The 14 crystals that contain selenium in this table are compared by volume per atom and effective electron mass. The calculations used PBEsol and were run in Quantum ESPRESSO.

| crystal | structure | volume per atom (Å³) | electron mass (mₑ) |
|---|---|---|---|
| Zn3HgSe2S2 | Amm2 | 22.189 | 0.078 |
| CsNa2CuSe2 | P4mm | 30.080 | 0.142 |
| TiSeS | I2_12_12_1 | 25.590 | 1.313 |
| ZnPb3Se2S2 | Cm | 30.431 | 0.331 |
| Mg3HgTe3Se | R3m | 31.903 | 0.095 |
| NaInSe2 | R-3m | 23.713 | 0.336 |
| VCu3Se3S | R3m | 20.213 | 1.497 |
| Zn6SeS5 | P3m1 | 19.662 | 0.157 |
| ZrSnSe4 | I-4 | 30.281 | 0.671 |
| Zn4TeSe3 | Cm | 23.659 | 0.091 |
| Zn5Se2S3 | R3m | 20.401 | 0.138 |
| ZnCdSeS | Pmm2 | 23.413 | 0.100 |
| Zn3CdSe4O12 | P-1 | 11.840 | 0.640 |
| Mg6ZnSe7 | R-3m | 19.951 | 0.313 |

Here the effective electron mass and the volume per atom do not vary together in any recognizable way. Averaged over the 8 crystals that contain zinc, the effective electron mass is 0.231 mₑ, compared with 0.676 mₑ for the rest.